# Calculated Young's modulus, longitudinal speed of sound and Grüneisen parameter for crystals of three elements

For 9 crystals of three elements, the Young's modulus, longitudinal speed of sound and Grüneisen parameter were calculated at the PET-OMAD-S level using UPET. The results are collected in the following table.

```
crystal	Young's modulus (GPa)	longitudinal speed of sound (km/s)	Grüneisen parameter at 300 K
ZnCd3Se4 (Cm)	44.93	3.66	0.448
KLiTe (P6_3/mmc)	30.76	3.26	1.478
CsInSe2 (I4/mcm)	28.17	2.56	1.234
TaMo2B6 (R-3m)	432.34	7.50	2.465
In4Sb3P (P-43m)	52.00	3.64	0.662
LuRu2Sn (Heusler)	199.26	4.65	1.857
HfPdPb (half-Heusler)	119.17	3.68	1.969
LaAlSi (I4_1md)	111.84	5.35	1.625
Mg4Te3Se (Cm)	31.40	3.75	0.522
```

In general, the higher the Young's modulus, the higher the longitudinal speed of sound, although the trend is not strict. An exception: In4Sb3P has a higher Young's modulus than Mg4Te3Se (52.00 GPa and 31.40 GPa), but the longitudinal speed of sound of In4Sb3P, 3.64 km/s, is lower than that of Mg4Te3Se, 3.75 km/s. Reading down the Young's modulus column, the highest value is that of TaMo2B6, 432.34 GPa, and the lowest value is that of CsInSe2, 28.17 GPa. Split the table into the 3 crystals that contain selenium and the rest. The mean Young's modulus is 34.83 GPa for the first group and 157.56 GPa for the second.